Table of minimum direct gap, density and mean nearest-neighbour distance for crystals of three elements

I calculated the minimum direct gap, density and mean nearest-neighbour distance of 12 crystals of three elements with N12 in VASP 6.6.1, and the table below lists the results. I took the mean atomic mass from the formula, not from the calculations.

| crystal | structure | minimum direct gap (eV) | density (g/cm³) | mean atomic mass (u) | mean nearest-neighbour distance (Å) |
|---|---|---|---|---|---|
| Mg2PN3 | Cmc2_1 | 4.64 | 3.212 | 20 | 1.76 |
| BaMg2P2 | P-3m1 | 1.77 | 3.454 | 50 | 2.71 |
| BaMg2As2 | P-3m1 | 1.32 | 4.278 | 67 | 2.80 |
| BaMg2Sb2 | P-3m1 | 1.31 | 4.546 | 86 | 2.98 |
| BaMg2N2 | P-3m1 | 1.16 | 4.648 | 43 | 2.31 |
| LiNbO3 | R3c | 3.72 | 4.723 | 30 | 1.90 |
| SrTiO3 | I4/mcm | 1.87 | 5.209 | 37 | 2.08 |
| Ba2SO | Pmma | 1.51 | 5.280 | 81 | 2.85 |
| BaZn3O4 | Cmmm | 0.72 | 5.346 | 50 | 2.09 |
| KTlO | C2/m | 1.74 | 6.039 | 86 | 2.45 |
| BaTiO3 | cubic perovskite | 1.85 | 6.212 | 47 | 2.15 |
| ScAuO2 | P6_3/mmc | 2.11 | 8.408 | 68 | 2.05 |

I get the smallest mean nearest-neighbour distance for Mg2PN3 (1.76 Å) and the largest mean nearest-neighbour distance for BaMg2Sb2 (2.98 Å). Crystals with a higher mean atomic mass mostly have a larger mean nearest-neighbour distance as well, though not in every case.

One exception is ScAuO2: its mean atomic mass is higher than that of BaMg2N2 (68 u against 43 u), yet its mean nearest-neighbour distance is smaller (2.05 Å against 2.31 Å). BaMg2As2 and ScAuO2 have nearly the same mean atomic mass (67 u and 68 u), but clearly different mean nearest-neighbour distances (2.80 Å and 2.05 Å).